Here I collect 11 crystals that contain selenium and give their density, volume per atom and maximum zone-centre phonon frequency without LO shift, each calculated with PET-OMat-S using UPET.

| crystal | structure | density (g/cm³) | volume per atom (Å³) | max. phonon at Γ, no LO shift (cm⁻¹) |
|---|---|---|---|---|
| HgPb2Te2Se | P-3m1 | 8.35 | 31.5 | 121 |
| ZnPb2Se3 | Immm | 7.50 | 26.4 | 145 |
| MgPb2Te2Se | P-3m1 | 6.98 | 30.6 | 202 |
| TiSe | WC type | 6.10 | 17.3 | 277 |
| Ge3Se2S | C2/m | 5.15 | 21.9 | 208 |
| Zn4Te2SeS | P-42m | 5.09 | 25.6 | 246 |
| Zn6TeSe3S2 | Cm | 4.87 | 23.3 | 299 |
| MnCdSe2 | P3m1 | 4.86 | 27.8 | 201 |
| Ga2Au2Te3Se | Fmm2 | 4.64 | 44.5 | 269 |
| Be4Se3S | P-43m | 3.81 | 16.6 | 611 |
| Mg4TeSeS2 | P-4m2 | 2.87 | 26.6 | 355 |

Crystals with a higher maximum zone-centre phonon frequency without LO shift mostly have a lower density. TiSe and MnCdSe2 go against this: with 277 cm⁻¹ against 201 cm⁻¹, TiSe has the higher maximum zone-centre phonon frequency without LO shift, while its density (6.10 g/cm³) is higher than that of MnCdSe2 (4.86 g/cm³).

If I take the 3 crystals that contain lead, their maximum zone-centre phonon frequencies without LO shift average 156 cm⁻¹. For the rest of the table the average is 308 cm⁻¹. The highest maximum zone-centre phonon frequency without LO shift in the table belongs to Be4Se3S, at 611 cm⁻¹, and the lowest to HgPb2Te2Se, at 121 cm⁻¹.